Crystals of space group I4_1/a: computed elastic constant C44, lattice parameter a and elastic constant C11

Each row is one of 15 crystals of space group I4_1/a. The columns hold the elastic constant C44, lattice parameter a and elastic constant C11. We calculated them in UPET with PET-OMAD-S.

| crystal | C44 (GPa) | a (Å) | C11 (GPa) |
|---|---|---|---|
| WAsSe4 | 7.36 | 6.3895 | 106 |
| CaMoSe4 | 12.08 | 6.3343 | 59 |
| SrWS4 | 15.13 | 6.2454 | 59 |
| WPbS4 | 11.72 | 6.1813 | 63 |
| RbTcO4 | 9.38 | 5.8238 | 29 |
| KTcO4 | 11.89 | 5.6578 | 33 |
| WPbO4 | 21.24 | 5.4635 | 106 |
| SrWO4 | 29.81 | 5.4090 | 117 |
| NaReO4 | 12.64 | 5.3979 | 47 |
| SrMoO4 | 32.93 | 5.3819 | 116 |
| BiSbO4 | 22.61 | 5.3328 | 190 |
| CaMoO4 | 32.68 | 5.2025 | 141 |
| ZrHfO4 | 34.97 | 5.0479 | 458 |
| GeSnO4 | 32.74 | 4.8263 | 365 |
| VAlO4 | 34.33 | 4.4655 | 312 |

ZrHfO4 has the highest elastic constant C44 in the table, at 34.97 GPa. WAsSe4 has the lowest elastic constant C44, at 7.36 GPa. In most cases a higher elastic constant C44 goes with a smaller lattice parameter a. The tendency does not always hold. For CaMoSe4 the elastic constant C44 is 12.08 GPa, for RbTcO4 it is 9.38 GPa. The lattice parameter a of CaMoSe4 is 6.3343 Å, which is larger than the 5.8238 Å of RbTcO4. The 11 crystals that contain oxygen have a mean elastic constant C44 of 25.02 GPa. For the others the mean is 11.57 GPa.